For 8 crystals that contain lithium I calculated band gap, volume per atom and density with PBE. The runs were done in VASP 6.6.1, and the results are in the table. The mean atomic mass is not a calculated result. It follows directly from the formula.

```
crystal             band gap (eV)  volume per atom (Å³)  mean atomic mass (u)  density (g/cm³)
Li2CS3 (C2/m)                0.68                  19.6                 20.35              1.7
CaLi2Si (Heusler)            0.00                  17.7                 20.51              1.9
Li3Cu (Cu3Au type)           0.00                  15.3                 21.09              2.3
CaLi3MnN3 (R-3)              0.94                  10.9                 19.73              3.0
Li2MgCd (Heusler)            0.00                  18.7                 37.65              3.3
Li3Ni2SbO6 (C2/m)            1.39                   9.6                 29.66              5.1
LiGa2Pd (Heusler)            0.00                  14.8                 63.20              7.1
LiAlIr4O8 (F-43m)            0.89                  11.4                 66.49              9.7
```

As band gap goes up, volume per atom mostly goes down: entries with a larger band gap usually show a smaller volume per atom. The tendency breaks for Li2CS3 and Li3Cu. Although the band gap of Li2CS3 (0.68 eV) is larger than that of Li3Cu (0.00 eV), the volume per atom of Li2CS3 (19.6 Å³) is larger than that of Li3Cu (15.3 Å³). Volumes from PBE tend to come out a little large, which makes the densities a little low.